Defect formation energy and outward shift of the neighbours of point defects in crystals that contain tin

Below are defect formation energy and outward shift of the neighbours for 12 point defects in crystals that contain tin. All numbers come from SevenNet-l3i5 calculations run in SevenNet.

```
crystal     crystal structure                                             defect  defect formation energy (eV)  mean outward shift of neighbours (Å)
TaSnS2               P6_3/mmc                       Ta vacancy, cell of 31 atoms                         3.950                                 0.000
SiGe2SnO8                C2/m                Si-on-Ge antisite, cell of 36 atoms                        −2.571                                −0.078
GeSn3O8                  Immm  Ge-on-Sn antisite (site 2 of 2), cell of 24 atoms                         0.549                                −0.095
InAg6Sn                P4/mmm                       In vacancy, cell of 31 atoms                         0.839                                −0.046
ZnSnP2                  P-4m2                 P-on-Zn antisite, cell of 32 atoms                         1.494                                −0.187
SiGeSn2O8                Cmm2          O vacancy (site 4 of 4), cell of 23 atoms                         3.798                                 0.033
GeSn4Te5                 R-3m  Sn-on-Te antisite (site 3 of 3), cell of 30 atoms                         0.803                                −0.056
Si4Sn                      Cm         Si vacancy (site 7 of 8), cell of 29 atoms                         1.268                                −0.478
Ba2TiSnO6                Amm2         O vacancy (next to 1 Ti), cell of 29 atoms                         5.000                                 0.368
Mg2SnS3                  Immm          S vacancy (site 1 of 2), cell of 29 atoms                         2.139                                −0.061
TiCd2SnO6                  R3         Cd vacancy (site 1 of 2), cell of 39 atoms                         3.961                                 0.096
Li2CdGe2Sn                R3m                Ge-on-Sn antisite, cell of 24 atoms                         0.236                                −0.114
```

Crystals with a higher defect formation energy mostly have a larger outward shift of the neighbours as well, though not in every case. The Si vacancy in Si4Sn and the Si-on-Ge antisite in SiGe2SnO8 go against this: the Si vacancy in Si4Sn has the higher defect formation energy (1.268 eV against −2.571 eV), yet its outward shift of the neighbours is smaller, −0.478 Å against −0.078 Å. Likewise for the P-on-Zn antisite in ZnSnP2 against the Sn-on-Te antisite in GeSn4Te5: the defect formation energy of the P-on-Zn antisite in ZnSnP2 is higher, 1.494 eV against 0.803 eV, yet its outward shift of the neighbours is smaller, −0.187 Å against −0.056 Å. Neutral defects only. Atoms are exchanged with the pure elements in computing the energies.